## Films with (010) faces, calculated surface energy and mean nearest-neighbour distance

For 7 films with (010) faces, the surface energy and mean nearest-neighbour distance were calculated with EAM. The calculations were run in LAMMPS, and the results are collected in the table.

| crystal | crystal structure | film | surface energy (J/m²) | mean nearest-neighbour distance (Å) |
|---|---|---|---|---|
| TaW2Mo3(010) | Cmm2 | 6.7 Å | 2.3 | 2.73 |
| TaWMo(010) | Fmm2 | 6.9 Å | 2.3 | 2.74 |
| Ta2WMo2(010) | Cm | 4.5 Å | 2.2 | 2.70 |
| TaMo(010) | Cmmm | 11.6 Å | 2.2 | 2.75 |
| TiW(010) | Cmmm | 11.4 Å | 1.9 | 2.76 |
| Al3Ag(010) | C2/m | 7.4 Å | 1.1 | 2.77 |
| AgAu2(010) | Immm | 10.2 Å | 1.0 | 2.80 |

Crystals with a larger mean nearest-neighbour distance tend to have a lower surface energy. An exception is found for TaWMo(010) and Ta2WMo2(010): the mean nearest-neighbour distance of TaWMo(010) is larger (2.74 Å against 2.70 Å), yet its surface energy is higher (2.3 J/m² against 2.2 J/m²).